## Calculated Young's modulus, bulk modulus and density for crystals that contain palladium

The table lists the Young's modulus, bulk modulus and density of 7 crystals that contain palladium, calculated with MACE-MPA-0 in MACE. Not all of these crystals are necessarily possible to make, and calculations of this kind cannot decide this. Some exist only on paper.

| crystal | Young's modulus (GPa) | bulk modulus (GPa) | density (g/cm³) |
|---|---|---|---|
| Al2Cd3HgPd2 (Pm) | 50.30 | 54.79 | 8.6 |
| MnFeCoPd (P4mm) | 139.29 | 133.59 | 8.7 |
| FePdB (Cm) | 187.81 | 211.66 | 9.0 |
| Mn2Ni4PdPt (Pmmm) | 222.99 | 180.09 | 10.5 |
| NiPd3 (C2/c) | 152.19 | 159.64 | 10.9 |
| NiPdPt2Si2 (P-4m2) | 137.69 | 170.60 | 11.3 |
| MnFeNiPdPt4 (Amm2) | 229.69 | 213.72 | 15.1 |

There is a tendency for the bulk modulus to be higher when the density is higher. NiPd3 and FePdB go against this tendency. NiPd3 has the higher density (10.9 g/cm³ against 9.0 g/cm³), yet its bulk modulus is lower: 159.64 GPa against 211.66 GPa.

MnFeNiPdPt4 has the highest density in the table, 15.1 g/cm³, and Al2Cd3HgPd2 has the lowest density, 8.6 g/cm³. The 4 crystals that contain nickel have a mean density of 11.9 g/cm³, the others a mean of 8.8 g/cm³. The density hardly separates Al2Cd3HgPd2 (8.6 g/cm³) from MnFeCoPd (8.7 g/cm³). Their bulk moduli, 54.79 GPa and 133.59 GPa, are clearly apart.